### Band gaps for a set of crystals of space group C2/m

This table collects calculated band gaps for 13 crystals of space group C2/m. The calculations were carried out in VASP with HSEsol. All structures had first been relaxed with r2SCAN+D3(BJ), and these relaxed structures were then used for the calculations. The mean atomic mass is fixed by the formula, so it is not one of the calculated results.

| crystal | mean atomic mass (u) | band gap (eV) |
|---|---|---|
| GaS | 50.9 | 2.625 |
| AlSe | 53.0 | 1.890 |
| GaSe | 74.3 | 2.018 |
| HfTiSe3S | 82.6 | 0.284 |
| InSbS | 89.5 | 1.276 |
| ZrHfSe3S | 89.8 | 0.887 |
| InSe | 96.9 | 1.575 |
| GaTe | 98.7 | 1.567 |
| Sb2TeSe2 | 105.8 | 0.263 |
| Sb4Te3Se3 | 110.7 | 0.205 |
| Sb4Te5Se | 120.4 | 0.180 |
| Bi2Sb2Te3Se3 | 128.1 | 0.250 |
| Bi4Te3Se3 | 145.6 | 0.648 |

Looking at the band gap, the two ends of the range are GaS at 2.625 eV and Sb4Te5Se at 0.180 eV. On the whole, crystals with a larger band gap have a lower mean atomic mass, although the pattern is not perfect. GaTe and HfTiSe3S are a case where the tendency fails, since GaTe has the larger band gap (1.567 eV compared with 0.284 eV) but a mean atomic mass that is higher (98.7 u compared with 82.6 u).

These results do not show whether all of the crystals can be made in practice, and some of them have only been proposed on paper.